All entries are calculated values: the maximum atomic spin moment and density of 20 crystals of space group P-3m1 that contain sulfur, computed with PBE using VASP 6.6.1.

| crystal | max. spin moment of an atom (μB) | density (g/cm³) |
|---|---|---|
| NaVS2 | 1.849 | 3.13 |
| LiVS2 | 1.813 | 3.20 |
| Cs2BaTiS4 | 0.624 | 3.97 |
| Ba2TiVS6 | 0.224 | 4.16 |
| Ba2ZrVS6 | 0.505 | 4.19 |
| MnZnS2 | 4.289 | 4.46 |
| TiCrS2 | 2.796 | 4.58 |
| Ti3CrFe4S8 | 2.717 | 4.84 |
| VCuS2 | 1.799 | 4.87 |
| CrCuS2 | 2.866 | 4.92 |
| Ce2TeS2 | 0.949 | 5.45 |
| Nd2TeS2 | 2.902 | 5.56 |
| Ce2SO2 | 0.881 | 6.21 |
| Nd2SO2 | 2.816 | 6.37 |
| Fe3Se2S | 2.945 | 6.62 |
| Eu3Te2S | 6.606 | 6.62 |
| Gd2SO2 | 6.772 | 7.25 |
| Gd8SeS3O8 | 6.772 | 7.37 |
| CrAuS2 | 2.921 | 7.50 |
| MnPtS2 | 3.502 | 8.18 |

The highest density in the table belongs to MnPtS2 (8.18 g/cm³), the lowest density to NaVS2 (3.13 g/cm³). Maximum atomic spin moment and density are positively correlated in this set: crystals whose maximum atomic spin moment is larger mostly have a higher density. One exception concerns MnZnS2 and Ce2SO2. The maximum atomic spin moment is larger for MnZnS2 (4.289 μB) than for Ce2SO2 (0.881 μB), whereas the density is lower for MnZnS2 (4.46 g/cm³) than for Ce2SO2 (6.21 g/cm³).

Whether each of these crystals can actually be made is not established by such calculations. Some are known only on paper.